For 9 crystals that contain aluminium, the shear modulus, bulk modulus and transverse speed of sound were calculated with PET-MAD-S 1.6 in UPET 0.3.1. The results are given in the following table. Unlike the other columns, the mean atomic mass derives from the chemical formula alone.

\begin{tabular}{lrrrrr}
\hline
crystal & structure & mean atomic mass (u) & shear modulus (GPa) & bulk modulus (GPa) & transverse speed of sound (km/s) \\
\hline
YAl4N5 & R-3m & 26.69 & 153.6 & 222.2 & 5.734 \\
AlGa4BN6 & P3m1 & 33.39 & 76.8 & 206.8 & 3.781 \\
Al2PtRu & P4/mmm & 87.53 & 112.2 & 193.8 & 3.251 \\
ScAl4GaN6 & Cm & 25.55 & 99.1 & 187.3 & 5.141 \\
Al3Mo4 & P6/mmm & 66.39 & 124.6 & 184.8 & 4.108 \\
TiAl2W & P4/mmm & 71.42 & 68.6 & 147.1 & 3.001 \\
Al4Cd2Se5S3 & Cm & 58.84 & 30.6 & 77.5 & 2.599 \\
Al4SbP3 & P-43m & 40.33 & 40.8 & 68.5 & 3.708 \\
AlInAs2 & R3m & 72.91 & 30.9 & 62.6 & 2.554 \\
\hline
\end{tabular}

A tendency is apparent: where the transverse speed of sound is higher, the shear modulus is usually higher as well. One exception is AlGa4BN6, compared with Al2PtRu. Although the transverse speed of sound of AlGa4BN6 is higher (3.781 km/s against 3.251 km/s), its shear modulus (76.8 GPa) is lower than that of Al2PtRu (112.2 GPa). The highest shear modulus in the table belongs to YAl4N5 (153.6 GPa). The lowest belongs to Al4Cd2Se5S3 (30.6 GPa).